**Manganese-doped crystals: substitution energy and gap between filled and empty levels**

The table covers 14 manganese-doped crystals. Each row gives the substitution energy and gap between filled and empty levels as calculated with PBEsol in VASP 6.6.1.

| crystal | crystal structure | defect | substitution energy (eV) | gap between filled and empty levels (eV) |
|---|---|---|---|---|
| Ru4Si3Ge | R3 | Mn-doped, cell of 32 atoms | 0.468 | 0.000 |
| LiH | R-3m | Mn-doped, −2.4% biaxial strain in the (111) plane, cell of 32 atoms | 1.595 | 0.591 |
| LiNO3 | R-3c | Mn-doped, cell of 40 atoms | 3.046 | 0.131 |
| FeSe2 | Pnnm | Mn-doped, cell of 24 atoms | 0.185 | 0.000 |
| NiO | R-3m | Mn-doped, cell of 28 atoms | -1.436 | 0.401 |
| MgZn4CdO6 | Pmm2 | Mn-doped, cell of 24 atoms | 0.385 | 0.000 |
| MgZnO2 | P3m1 | Mn-doped, +3% biaxial strain in the (0001) plane, cell of 36 atoms | 0.460 | 0.103 |
| Al2O3 | R-3c | Mn-doped, cell of 40 atoms | 4.326 | 0.336 |
| RbCuO | I4/mmm | Mn-doped, cell of 36 atoms | 0.250 | 0.618 |
| GaN | wurtzite | Mn-doped, cell of 36 atoms | 1.990 | 0.000 |
| CdTe | zinc blende | Mn-doped, cell of 32 atoms | 0.901 | 0.576 |
| ZrO2 | P2_1/c | Mn-doped, cell of 24 atoms | 6.495 | 1.739 |
| AlCuO2 | R-3m | Mn-doped, cell of 28 atoms | 0.370 | 0.141 |
| SiGe7 | Cmm2 | Mn-doped, −1% biaxial strain in the (110) plane, cell of 32 atoms | 2.047 | 0.000 |

The extremes of the substitution energy are Mn-doped ZrO2 at 6.495 eV and Mn-doped NiO at -1.436 eV. The gap between filled and empty levels does not follow the substitution energy in any clear way across these crystals.

Defects are taken as neutral, and atoms removed or added are exchanged with the pure elements.